**Elastic constant C33 and Young's modulus of crystals of four elements**

Using PET-OMAD-S in UPET, the elastic constant C33 and Young's modulus were calculated for 11 crystals of four elements, and the results are tabulated below.

```
crystal,C33 (GPa),Young's modulus (GPa)
HfTi2TaN4 (P3m1),503.5,369.0
In6Sb4AsP (P3m1),85.0,55.6
Cd6Te2SeS3 (P3m1),83.2,40.6
In4SbAs2P (R3m),97.2,61.3
GaIn3Bi2As2 (R3m),79.5,46.8
In4BSb4As (R3m),97.3,54.7
Zn3CdTeS3 (P3m1),123.0,64.3
AlTlHgTe4 (I-4),35.8,35.0
MgPb2SeS2 (P3m1),92.9,76.3
Ag2HgSiTe4 (I-42m),56.6,38.0
TiMoSiGe (P-6m2),265.5,165.4
```

Values of elastic constant C33 range from 35.8 GPa for AlTlHgTe4 to 503.5 GPa for HfTi2TaN4. The elastic constant C33 and the Young's modulus broadly move together: crystals with a higher elastic constant C33 generally have a higher Young's modulus. In4BSb4As and MgPb2SeS2 run against this: In4BSb4As has the higher elastic constant C33 (97.3 GPa against 92.9 GPa), yet its Young's modulus is lower, 54.7 GPa against 76.3 GPa.